## Crystals of space group Cm compared by mean nearest-neighbour distance and density

The following table collects calculated mean nearest-neighbour distance and density for 12 crystals of space group Cm. We obtain them with PBEsol in GPAW.

```
crystal	mean nearest-neighbour distance (Å)	density (g/cm³)
Ge3Sn3Te3SeS2	2.80	6.00
Ge2Bi2Te3SeS	2.73	6.77
In5Sb2P3	2.60	5.29
Al3Ga5As8	2.46	4.64
Al5As3P2	2.40	3.19
Ge2Sn3C	2.38	5.97
SiGe8SnC2	2.21	5.33
Si3Ge4C	2.18	4.30
TiSiSb2O	2.09	5.35
Si5Ge2SnC4	2.02	4.40
Si3GeC4	1.90	3.94
Na3CuH4O4	1.41	2.70
```

In most cases, a crystal with a larger mean nearest-neighbour distance also shows a higher density. The tendency does not hold for Al5As3P2 and TiSiSb2O. Although Al5As3P2 has a larger mean nearest-neighbour distance (2.40 Å against 2.09 Å), its density is lower than that of TiSiSb2O (3.19 g/cm³ against 5.35 g/cm³). Of all entries, Ge2Bi2Te3SeS has the highest density, at 6.77 g/cm³, and Na3CuH4O4 the lowest density, at 2.70 g/cm³. Al5As3P2 and Ge2Sn3C have nearly the same mean nearest-neighbour distance (2.40 Å and 2.38 Å) but clearly different densities (3.19 g/cm³ and 5.97 g/cm³).